Below are gap between filled and empty levels and maximum atomic spin moment of 14 point defects in crystals that contain nitrogen. All values were calculated with r2SCAN using VASP 6.6.1.

```
crystal     crystal structure                                               defect  gap between filled and empty levels (eV)  max. spin moment of an atom (μB)
Al5In3N8                   Pm            N vacancy (site 3 of 8), cell of 31 atoms                                       0.0                              0.09
Sc3Al4GaN8                 Cm            N vacancy (site 4 of 8), cell of 31 atoms                                       0.7                              0.18
Si3Sn3N8                  P-6                           In-doped, cell of 28 atoms                                       0.0                              0.18
Si3Ge3N8                 P31c  N vacancy (next to 1 Ge and 2 Si), cell of 27 atoms                                       0.4                              0.21
Ba3ZnN2O               P4/mmm                           Ge-doped, cell of 28 atoms                                       0.0                              0.23
GaAl3N4                    Cm                           Cd-doped, cell of 32 atoms                                       0.0                              0.23
SrMg2N2                  P4mm                     N interstitial, cell of 31 atoms                                       0.8                              0.29
AlN               zinc blende                           Ge-doped, cell of 32 atoms                                       0.0                              0.30
Al5InN6                    Cm                            C-doped, cell of 36 atoms                                       0.6                              0.32
InN                  wurtzite                         In vacancy, cell of 35 atoms                                       0.0                              0.54
GaN               zinc blende                           Ru-doped, cell of 32 atoms                                       0.0                              0.57
Si2GeN4                    P1           Si vacancy (site 8 of 8), cell of 27 atoms                                       0.7                              0.68
CuPN2                   I-42d                           Ni-doped, cell of 32 atoms                                       0.0                              1.63
Li2MnN2                 P-3m1                                              6.25% C                                       0.2                              2.97
```

The maximum atomic spin moment ranges from 0.09 μB for the N vacancy in Al5In3N8 to 2.97 μB for Li2MnN2 with 6.25% C. In this set, gap between filled and empty levels shows no clear dependence on maximum atomic spin moment.